Listed below are the formation energy and mean nearest-neighbour distance of 6 crystals of space group R3m. All values were calculated with LDA in SIESTA.

| crystal | formation energy (eV/atom) | mean nearest-neighbour distance (Å) |
|---|---|---|
| GaBSbN | -0.15 | 1.8439 |
| Zr2Si3GeC4 | -0.05 | 1.9979 |
| NbSiSnC | 0.58 | 2.1416 |
| GeSn2C2 | 0.73 | 2.1497 |
| SiPbAs2 | 0.15 | 2.4550 |
| CdPbS2 | -0.55 | 2.5683 |

For these crystals, formation energy and mean nearest-neighbour distance are not clearly related. Crystals that contain carbon (3 in the table) average 0.42 eV/atom in formation energy, the others -0.18 eV/atom. GeSn2C2 has the highest formation energy in the table (0.73 eV/atom), and CdPbS2 has the lowest formation energy (-0.55 eV/atom).

Whether every crystal listed can be synthesized is not established by these calculations. Some are known only on paper.